Values of minimum direct gap and effective electron mass in a set of crystals of space group Cm

The table lists the minimum direct gap and effective electron mass of 8 crystals of space group Cm, calculated with revTPSS in VASP 6.6.1. The geometries come from a prior relaxation with r2SCAN. The listed mean atomic mass derives from composition alone, not from the calculations.

```
crystal      minimum direct gap (eV)  electron mass (mₑ)  mean atomic mass (u)
Sc2Cd3SnO8                      1.25                0.29                 48.13
Al2Ga3InAs6                     0.72                0.07                 68.96
TaNb3N4                         0.68                0.47                 64.46
TaNbAl2O8                       4.04                1.43                 37.98
Mg5Zn3Se4S4                     2.12                0.20                 47.61
Al2Ga3InN6                      1.55                0.18                 38.50
Al2InSb2As                      0.74                0.08                 81.20
Zn3Cd5Se4S4                     0.92                0.11                 75.14
```

Of all entries, TaNbAl2O8 has the largest minimum direct gap, at 4.04 eV, and TaNb3N4 the smallest minimum direct gap, at 0.68 eV. A larger minimum direct gap mostly goes with a lower mean atomic mass, though not in every case. Exceptions exist. One is Al2InSb2As, whose minimum direct gap of 0.74 eV is larger than the 0.68 eV of TaNb3N4, while its mean atomic mass of 81.20 u is higher than the 64.46 u of TaNb3N4.

Such calculations leave open whether all of these crystals can be made. Several are so far only on paper.